This table contains 11 crystals that contain tellurium and their mean nearest-neighbour distance and formation energy, each calculated with PET-OMat-S in UPET.

```
crystal             mean nearest-neighbour distance (Å)  formation energy (eV/atom)
Zn5TeSeS3 (R3m)                                  2.4067                       −0.68
MgZnTe2 (P-4m2)                                  2.7249                       −0.66
LiMgAgTe2 (C2/m)                                 2.8980                       −0.38
Mg2HgTe2Se (I-4m2)                               2.7332                       −0.74
ZnCd4TeS4 (I-4m2)                                2.5541                       −0.61
Al2TeC (R3m)                                     2.1558                        0.03
Zn2Hg3Te4Se (Cm)                                 2.6885                       −0.29
Cd2SnTe3 (I4/mmm)                                3.0603                       −0.29
CdSiTeC (R3m)                                    2.1271                        0.60
CdTe (NiAs type)                                 3.0823                       −0.25
Zn2TeS (P-4m2)                                   2.4742                       −0.59
```

The formation energy ranges from −0.74 eV/atom for Mg2HgTe2Se to 0.60 eV/atom for CdSiTeC. No consistent relation between the formation energy and the mean nearest-neighbour distance is apparent here. For the 5 crystals that contain zinc, the mean formation energy is −0.57 eV/atom. For the remaining crystals it is −0.17 eV/atom.